## Films that contain aluminium, calculated minimum direct gap, electron affinity and ionisation energy

The table below lists minimum direct gap, electron affinity and ionisation energy for 9 films that contain aluminium, calculated with PBE in CP2K.

| crystal | crystal structure | film | minimum direct gap (eV) | electron affinity (eV) | ionisation energy (eV) |
|---|---|---|---|---|---|
| AlPO4(001) | P2_1 | 13.5 Å | 4.409 | 3.5 | 7.871 |
| AlAgTeSe(010) | Cc | 4.4 Å | 2.668 | 3.2 | 5.884 |
| Al5Ga2N7(110) | – | 11 Å, Ga at the surface | 2.541 | 3.6 | 5.955 |
| AlGa2AsPN(010) | – | 7 Å, As at the surface | 1.806 | 3.7 | 5.430 |
| Al2InP3(100) | Imm2 | 8.0 Å | 1.784 | 4.2 | 5.783 |
| AlGaInAs3(11-20) | P3m1 | 4.2 Å | 1.759 | 3.6 | 5.333 |
| AlIn4As5(010) | Cm | 4.3 Å | 1.712 | 3.6 | 5.259 |
| AlGaIn2Sb4(010) | Cm | 9.1 Å | 0.926 | 3.9 | 4.683 |
| AlInP2(11-20) | R3m | 6.1 Å | 0.647 | 4.9 | 5.531 |

- Values of ionisation energy range from 4.683 eV for AlGaIn2Sb4(010) to 7.871 eV for AlPO4(001).
- Ionisation energy generally follows minimum direct gap: crystals whose minimum direct gap is larger mostly have a higher ionisation energy.
- Compare AlGaInAs3(11-20) and AlInP2(11-20): AlGaInAs3(11-20) has the larger minimum direct gap (1.759 eV, 0.647 eV), yet its ionisation energy of 5.333 eV is lower than that of AlInP2(11-20), 5.531 eV.
- Averaged over the 5 crystals that contain indium, ionisation energy is 5.318 eV. Over the other crystals it is 6.285 eV.